**Numerical experiment: ionisation energy and electron affinity of films with (11-20) faces that contain selenium**

The following table gives the ionisation energy and electron affinity of 9 films with (11-20) faces that contain selenium. The values are results of WC calculations carried out in SIESTA. Before these calculations, all structures were relaxed with PBEsol.

| crystal | crystal structure | film | ionisation energy (eV) | electron affinity (eV) |
|---|---|---|---|---|
| Pb2SeS(11-20) | R-3m | 8.5 Å | 4.54 | 3.39 |
| ZnBe3Se2S2(11-20) | R3m | 7.2 Å | 6.06 | 3.56 |
| Tl3AsSe3(11-20) | R3m | 4.9 Å | 4.42 | 2.69 |
| MgCdSeS(11-20) | R3m | 4.2 Å | 6.30 | 3.43 |
| ZnCd2Te2Se(11-20) | P3m1 | 4.4 Å | 5.47 | 3.17 |
| CrCdSe2(11-20) | R3m | 4.2 Å | 4.19 | 4.11 |
| MgCd4Te2Se3(11-20) | R3m | 4.4 Å | 5.75 | 3.38 |
| GeSn2Te2Se(11-20) | P3m1 | 4.3 Å | 4.68 | 3.80 |
| SnPb4TeSe4(11-20) | R3m | 6.5 Å | 4.47 | 4.02 |

Between electron affinity and ionisation energy the table reveals no consistent trend.